### Calculated distance to the site's neighbours and density of states near the Fermi level for germanium-doped crystals

Here are 17 germanium-doped crystals, each with its distance to the site's neighbours and density of states near the Fermi level as calculated by PBEsol. The calculations were run in the unnamed code.

| crystal | crystal structure | defect | mean distance to neighbours (Å) | DOS within 0.4 eV of the Fermi level (states/eV per atom) |
|---|---|---|---|---|
| LiIn3 | Cu3Au type | Ge-doped, cell of 32 atoms | 3.1018 | 0.371 |
| Zr5Si3 | P6_3/mcm | Ge-doped, cell of 48 atoms | 2.9215 | 0.516 |
| Ti2GaN | P6_3/mmc | Ge-doped, cell of 32 atoms | 2.8572 | 0.433 |
| ZrTiSi4 | Amm2 | Ge-doped, cell of 30 atoms | 2.7530 | 0.290 |
| Al3Ni | Cmmm | Ge-doped, cell of 32 atoms | 2.7212 | 0.423 |
| ScInPdPt | F-43m | Ge-doped, cell of 32 atoms | 2.7147 | 0.481 |
| Al6Co3NiRu2 | Pmmm | Ge-doped, cell of 24 atoms | 2.6575 | 0.443 |
| AuSnSb | P2_13 | Ge-doped, cell of 24 atoms | 2.6506 | 0.412 |
| ZrTi3Si8 | Amm2 | Ge-doped, cell of 36 atoms | 2.6223 | 0.291 |
| AlPt | P2_13 | Ge-doped, cell of 32 atoms | 2.6120 | 0.125 |
| SrGa2Au2 | Cmme | Ge-doped, cell of 30 atoms | 2.6027 | 0.419 |
| Ga7Pt3 | Im-3m | Ge-doped, cell of 40 atoms | 2.5815 | 0.226 |
| CoSi2 | fluorite | Ge-doped, cell of 24 atoms | 2.5208 | 0.234 |
| TiNiSi | Pnma | Ge-doped, cell of 24 atoms | 2.4949 | 0.531 |
| NiSi | Pnma | Ge-doped, cell of 32 atoms | 2.4578 | 0.269 |
| NbN | WC type | Ge-doped, cell of 36 atoms | 2.3385 | 0.243 |
| In2CuO4 | spinel | Ge-doped, cell of 28 atoms | 1.9523 | 0.498 |

Of all the crystals in the table, Ge-doped LiIn3 has the largest distance to the site's neighbours, at 3.1018 Å, and Ge-doped In2CuO4 has the smallest, at 1.9523 Å. In this table, the distance to the site's neighbours and the density of states near the Fermi level show no clear relation to each other. Although Ge-doped ZrTiSi4 and Ge-doped ScInPdPt share almost the same distance to the site's neighbours, 2.7530 Å and 2.7147 Å, the density of states near the Fermi level of Ge-doped ZrTiSi4 is 0.290 states/eV per atom and that of Ge-doped ScInPdPt is 0.481 states/eV per atom.